## Crystals that contain oxygen: density and effective hole mass

The table lists 11 crystals that contain oxygen. For each crystal it gives the density and effective hole mass. All values were calculated with PBE in VASP.

```
crystal	density (g/cm³)	hole mass (mₑ)
LaLu2BiO6 (P-3m1)	8.2	1.7
TiAl2PbO6 (Imm2)	6.3	1.3
LiRhO2 (R-3m)	6.1	3.3
Mg4ZnO5 (C2/m)	4.2	1.2
Ca2TeO (R-3m)	4.2	0.4
PbCO3 (Pnma)	6.3	1.0
ZrHfPb2O6 (Pmm2)	8.8	0.6
NaNbBi2O6 (P4mm)	6.9	1.1
LuAlBi2O6 (R3)	7.3	1.5
AlBiO3 (P6_3/mmc)	7.2	1.3
HfSi2PbO8 (Pmmm)	7.2	2.2
```

In this table, the density and the effective hole mass show no clear relation. The largest effective hole mass belongs to LiRhO2, with 3.3 mₑ. The smallest belongs to Ca2TeO, with 0.4 mₑ.